## Table of density of states near the Fermi level and work function: films that contain molybdenum

For 7 films that contain molybdenum, the table shows density of states near the Fermi level and work function. These are results of BEEF-vdW calculations run in VASP. Geometries come from an earlier relaxation with r2SCAN.

```
crystal,crystal structure,film,DOS within 0.2 eV of the Fermi level (states/eV per atom),work function (eV)
HfNb2MoC4(010),C2/m,6.3 Å,0.441,4.1
TaMoO4(100),Cmmm,13.9 Å,0.493,4.6
TiMoC2(10-10),R-3m,4.4 Å,0.541,4.6
Ta5W4Mo(101),P4/mmm,12.6 Å,0.740,4.2
TiTa4Mo5(110),P4/mmm,9.0 Å,0.947,4.8
TiNb2Mo3(110),P4/mmm,9.0 Å,1.075,4.6
Ni4Mo(101),I4/m,6.0 Å,1.307,5.0
```

On the whole, the work function is larger where the density of states near the Fermi level is higher. One exception: Ta5W4Mo(101) has a higher density of states near the Fermi level than TaMoO4(100), 0.740 states/eV per atom against 0.493 states/eV per atom, but a smaller work function, 4.2 eV against 4.6 eV.